### Computed net spin moments per atom for crystals that contain chromium

The values in this table come from r2SCAN calculations in VASP and cover the net spin moments per atom of 10 crystals that contain chromium. All calculations use structures relaxed beforehand with PBE. The calculations do not produce the mean atomic mass. It comes directly from the chemical formula. Calculations of this kind do not show whether all of these crystals can be made, and some of them exist only on paper.

| crystal | net moment per atom (μB) | mean atomic mass (u) |
|---|---|---|
| Cr2Te3 (R-3) | 1.21 | 97.36 |
| CrAu4 (I4/m) | 0.83 | 167.98 |
| TiCrCN (R3m) | 0.62 | 31.47 |
| Cr2BiAsO6 (R3) | 0.60 | 48.39 |
| Zr2CrN3 (I4/mmm) | 0.49 | 46.08 |
| SrNbCrGeO6 (F-43m) | 0.30 | 40.11 |
| TaCrN2 (Pmm2) | 0.25 | 65.24 |
| CrFePt2 (Pmmm) | 0.00 | 124.50 |
| CrGa2O4 (spinel) | 0.00 | 36.49 |
| Cr3SnO (P-4m2) | 0.00 | 58.14 |

The mean atomic mass does not follow the net spin moment per atom in any clear way here. The 4 crystals that contain oxygen have a mean net spin moment per atom of 0.22 μB, the others a mean of 0.57 μB.